**Results for crystals of three elements: band gap, extinction coefficient at 589 nm and volume per atom**

This table contains 8 crystals of three elements. Their band gap, extinction coefficient at 589 nm and volume per atom were not taken from experiment but calculated with rev-vdW-DF2 in VASP 6.6.1.

```
crystal,structure,band gap (eV),extinction coefficient at 589 nm,volume per atom (Å³)
LaFeO3,P4mm,0.66,0.162,12.15
Sc2Ge2O5,P-3m1,1.01,0.364,13.09
SiSbS3,R-3,0.84,0.812,23.26
PdGeS3,C2/m,1.04,0.878,21.44
AgAuS2,C2/m,0.00,2.587,20.30
Ta3NbAl12,Im-3m,0.00,2.647,15.85
Ti3NbAl12,Im-3m,0.00,2.737,15.67
CdGeSe,P3m1,0.00,4.773,23.43
```

A tendency is seen for the band gap to be smaller where the extinction coefficient at 589 nm is higher. One deviation is found for PdGeS3 and LaFeO3. The extinction coefficient at 589 nm is 0.878 for PdGeS3 and 0.162 for LaFeO3, while the band gap is 1.04 eV and 0.66 eV, so the band gap of PdGeS3 is larger despite its higher extinction coefficient at 589 nm. At the upper end of the range of extinction coefficient at 589 nm lies CdGeSe with 4.773. At the lower end lies LaFeO3 with 0.162.